# Crystals of space group Amm2 that contain phosphorus and their calculated lattice parameter c and Poisson's ratio

This brief covers 11 crystals of space group Amm2 that contain phosphorus. Their lattice parameter c and Poisson's ratio, as listed in the table, were calculated with PBEsol in VASP.

```json
[
  {"crystal": "AlB3P4", "c (Å)": 9.6788, "Poisson's ratio": 0.2026},
  {"crystal": "Ga2In2Sb3P", "c (Å)": 12.3750, "Poisson's ratio": 0.2889},
  {"crystal": "GaIn3SbP3", "c (Å)": 11.8709, "Poisson's ratio": 0.2840},
  {"crystal": "Al2B2AsP3", "c (Å)": 10.5368, "Poisson's ratio": 0.2363},
  {"crystal": "Al4As3P", "c (Å)": 11.2462, "Poisson's ratio": 0.2709},
  {"crystal": "VIn2PO8", "c (Å)": 8.2748, "Poisson's ratio": 0.2688},
  {"crystal": "AlIn3As3P", "c (Å)": 11.8523, "Poisson's ratio": 0.2880},
  {"crystal": "Al2Ga2AsP3", "c (Å)": 11.0079, "Poisson's ratio": 0.2592},
  {"crystal": "Al3InAs3P", "c (Å)": 11.4450, "Poisson's ratio": 0.2776},
  {"crystal": "GaIn3As2P2", "c (Å)": 11.7674, "Poisson's ratio": 0.2850},
  {"crystal": "Al2Ga2Sb3P", "c (Å)": 11.9353, "Poisson's ratio": 0.2642}
]
```

Among the crystals listed, Ga2In2Sb3P has the highest Poisson's ratio (0.2889) and AlB3P4 the lowest (0.2026). As a rule, though not without exception, the crystals with a higher Poisson's ratio also show a larger lattice parameter c. Al3InAs3P and Al2Ga2Sb3P run against this tendency. The Poisson's ratio of Al3InAs3P is higher (0.2776 against 0.2642), yet its lattice parameter c is smaller (11.4450 Å against 11.9353 Å). The comparison of VIn2PO8 with Al2B2AsP3 yields a further exception. Of the two, VIn2PO8 has the higher Poisson's ratio, 0.2688 as opposed to 0.2363. Its lattice parameter c, however, is smaller: 8.2748 Å for VIn2PO8 against 10.5368 Å for Al2B2AsP3.

These results do not indicate whether each crystal can actually be prepared. Some of the crystals exist only in calculations.